Calculated shear modulus and elastic constant C12 of crystals of space group Fm-3m that contain antimony

The table lists 9 crystals of space group Fm-3m that contain antimony with their shear modulus and elastic constant C12. We calculate all values with PET-OMAD-S in UPET.

```
crystal,shear modulus (GPa),C12 (GPa)
Cs2AgSbCl6,10.2,20.9
Rb2NbSbO6,111.4,78.5
K2TaSbO6,114.8,70.5
Na3Sb,10.9,19.8
Li3Sb,22.6,27.4
K3Sb,6.8,12.1
Sr6BiSbN2,43.7,20.4
Ba2SbPS6,37.5,32.8
NaSbF6,9.0,5.2
```

The shear modulus and the elastic constant C12 tend to rise together. A higher shear modulus usually goes with a higher elastic constant C12. An exception is Sr6BiSbN2 against Li3Sb. Its shear modulus is higher (43.7 GPa against 22.6 GPa), yet its elastic constant C12 is lower (20.4 GPa against 27.4 GPa). The series Li3Sb 22.6 GPa, Na3Sb 10.9 GPa, K3Sb 6.8 GPa changes one element down a group. The shear modulus shrinks at every step.